## Change in volume per atom and distance to the site's neighbours of nitrogen-doped crystals

For 14 nitrogen-doped crystals, we worked out the change in volume per atom and distance to the site's neighbours. The method was PBE, and the program was Quantum ESPRESSO 7.5. The table shows the values.

```
crystal,crystal structure,defect,change in volume (%),mean distance to neighbours (Å)
Si,diamond,"N-doped, cell of 32 atoms",-4.104,2.012
ZnS,wurtzite,"N-doped, cell of 36 atoms",-2.919,1.983
Ag2PdP2O7,C2/c,"N-doped, cell of 24 atoms",-1.860,1.624
SrS,rock salt,"N-doped, cell of 32 atoms",-1.798,2.882
Y3C2I,P-3m1,"N-doped, cell of 24 atoms",-1.219,2.545
Ag2O,Pn-3m,"N-doped, cell of 24 atoms",-1.190,2.019
MoSiC2,R3m,"N-doped, cell of 28 atoms",-0.886,1.845
YB2,P6/mmm,"N-doped, −1% biaxial strain in the (0001) plane, cell of 24 atoms",-0.347,1.993
NbFeO4,Cmmm,"N-doped, cell of 36 atoms",-0.183,1.957
NbC,I4/mmm,"N-doped, +1.6% biaxial strain in the (001) plane, cell of 32 atoms",-0.007,2.331
Ba2LaCu3O7,Pmmm,"N-doped, cell of 26 atoms",0.043,1.902
Zr3O,R-3c,"N-doped, cell of 32 atoms",0.116,2.250
SiO2,P4_2/mnm,"N-doped, −3.6% biaxial strain in the (001) plane, cell of 24 atoms",0.482,1.790
GeO2,rutile,"N-doped, cell of 24 atoms",0.882,1.941
```

The distance to the site's neighbours is largest for N-doped SrS, at 2.882 Å. It is smallest for N-doped Ag2PdP2O7, at 1.624 Å. For these crystals, the change in volume per atom does not follow the distance to the site's neighbours in any clear way. N-doped Si and N-doped Ag2O have almost the same distance to the site's neighbours, 2.012 Å and 2.019 Å. But their change in volume per atom is clearly different: -4.104 % for N-doped Si and -1.190 % for N-doped Ag2O. The 7 crystals that contain oxygen have a mean distance to the site's neighbours of 1.926 Å. For the rest, the mean is 2.227 Å.